# Computed minimum direct gap and ionisation energy of selected films that contain sulfur

In the table, calculated values of the minimum direct gap and ionisation energy are given for 13 films that contain sulfur. The calculations were performed with SIESTA 5.4.2 at the PBE+D3 level. The geometries used were obtained from a preceding relaxation with PBEsol.

```
crystal	crystal structure	film	minimum direct gap (eV)	ionisation energy (eV)
Mg5SeS4(11-20)	R3m	6.0 Å	3.1	5.831
MgZn3SeS3(010)	Cm	9.7 Å	2.9	6.134
Zn5Se2S3(11-20)	R3m	7.7 Å	2.8	6.074
ZnCd3Se2S2(11-20)	R3m	4.1 Å	2.4	5.944
MgZn3HgS5(11-20)	R3m	5.8 Å	2.4	5.862
Cd5Te4S(11-20)	R3m	4.5 Å	2.3	5.363
MgCd4Se4S(100)	Imm2	4.3 Å	2.3	5.693
MgCdTeS(11-20)	P3m1	8.6 Å	2.1	5.726
Mg2Cd2HgS5(11-20)	R3m	8.2 Å	2.1	5.848
MgHg4S5(100)	I-4m2	4.1 Å	1.8	5.441
Rb2S(010)	Pnma	7.6 Å	1.6	2.175
LiCuS(101)	P4_2/mmc	6.4 Å	1.2	3.490
Hg5Te4S(100)	Imm2	9.1 Å	1.0	5.057
```

A higher ionisation energy is, in most cases, accompanied by a larger minimum direct gap. A departure from this tendency is seen for ZnCd3Se2S2(11-20) and Mg5SeS4(11-20). Although the ionisation energy of ZnCd3Se2S2(11-20) (5.944 eV) is higher than that of Mg5SeS4(11-20) (5.831 eV), its minimum direct gap is smaller, at 2.4 eV against 3.1 eV. The extremes of the minimum direct gap are given by Mg5SeS4(11-20) with 3.1 eV at the upper end and by Hg5Te4S(100) with 1.0 eV at the lower end. A mean minimum direct gap of 2.7 eV is obtained for the 5 crystals that contain selenium, compared with 1.8 eV for the rest. A pair with closely matching ionisation energies is formed by Mg5SeS4(11-20) (5.831 eV) and MgCdTeS(11-20) (5.726 eV). Their minimum direct gaps are nevertheless clearly apart, at 3.1 eV and 2.1 eV.